Results for films that contain tellurium: calculated minimum direct gap, electron affinity and surface energy

The table below lists the minimum direct gap, electron affinity and surface energy of 9 films that contain tellurium, calculated with PBEsol in Quantum ESPRESSO 7.5.

| crystal | crystal structure | film | minimum direct gap (eV) | electron affinity (eV) | surface energy (J/m²) |
|---|---|---|---|---|---|
| Hg2TeSe(11-20) | R3m | 6.7 Å | 0.646 | 4.4 | 0.19 |
| PbTe(110) | rock salt | 11.4 Å | 0.399 | 4.3 | 0.43 |
| HgTe(11-20) | wurtzite | 9.2 Å | 0.829 | 4.2 | 0.14 |
| KMo3Te3(0001) | P6_3/m | 9.1 Å | 0.252 | 4.2 | 0.85 |
| Pb5TeSe4(100) | C2/m | 12.6 Å | 0.652 | 4.0 | 0.46 |
| Cd2TeSe(100) | P4/nmm | 8.3 Å | 0.831 | 3.9 | 0.18 |
| Zn4CdTe5(11-20) | R3m | 6.5 Å | 1.730 | 3.7 | 0.33 |
| Cd2HgTe2Se(11-20) | P3m1 | 4.5 Å | 1.671 | 3.7 | 0.20 |
| MgCdTeS(11-20) | P3m1 | 4.3 Å | 2.717 | 3.5 | 0.27 |

The largest minimum direct gap in the table belongs to MgCdTeS(11-20), with 2.717 eV. At the other end of the range lies KMo3Te3(0001), with 0.252 eV. An inverse relation between electron affinity and minimum direct gap is apparent. Crystals whose electron affinity is larger generally have a smaller minimum direct gap, though not in every case. Hg2TeSe(11-20) and KMo3Te3(0001) go against this tendency. Hg2TeSe(11-20) has the larger electron affinity of the two (4.4 eV against 4.2 eV). Yet its minimum direct gap is larger: 0.646 eV against 0.252 eV. The 4 crystals that contain cadmium have a mean minimum direct gap of 1.737 eV, compared with 0.556 eV for the remaining ones.